## Computed change in volume per atom and distance to the site's neighbours of scandium-doped crystals

The table lists 10 scandium-doped crystals with their change in volume per atom and distance to the site's neighbours, calculated with SevenNet-0 in SevenNet.

| crystal | crystal structure | defect | change in volume (%) | mean distance to neighbours (Å) |
|---|---|---|---|---|
| ZrV2 | cubic Laves | Sc-doped, cell of 24 atoms | 0.406 | 3.0847 |
| Ta2Si | I4/mcm | Sc-doped, cell of 24 atoms | 0.858 | 3.0753 |
| ZrWMo2Si4 | Pmm2 | Sc-doped, cell of 32 atoms | 1.275 | 2.6846 |
| Mg2VO4 | spinel | Sc-doped, cell of 28 atoms | 1.633 | 2.0012 |
| MgTi2MnO6 | R3 | Sc-doped, cell of 40 atoms | 0.575 | 2.1115 |
| TiVC2 | P4/mmm | Sc-doped, cell of 32 atoms | 1.316 | 2.2039 |
| BaSr2Ti3O9 | P-3m1 | Sc-doped, cell of 30 atoms | 2.712 | 2.0830 |
| CaSi2 | R-3m | Sc-doped, cell of 24 atoms | −2.430 | 2.9055 |
| Zr2Hf3N5 | R-3m | Sc-doped, cell of 30 atoms | −0.618 | 2.2797 |
| ZrHf2TiO8 | I-4 | Sc-doped, cell of 24 atoms | 1.231 | 2.2512 |

Among these crystals, Sc-doped Mg2VO4 has the smallest distance to the site's neighbours, 2.0012 Å, while that of Sc-doped ZrV2 is largest, 3.0847 Å. A larger distance to the site's neighbours tends to go with a smaller change in volume per atom in this table. For Sc-doped Ta2Si and Sc-doped Zr2Hf3N5, the distance to the site's neighbours is 3.0753 Å and 2.2797 Å, and the change in volume per atom is 0.858 % and −0.618 %. Here the crystal with the larger distance to the site's neighbours has the larger change in volume per atom, against the tendency. Of the crystals listed, 3 contain silicon. Their mean distance to the site's neighbours is 2.8885 Å, compared with 2.2879 Å for the others.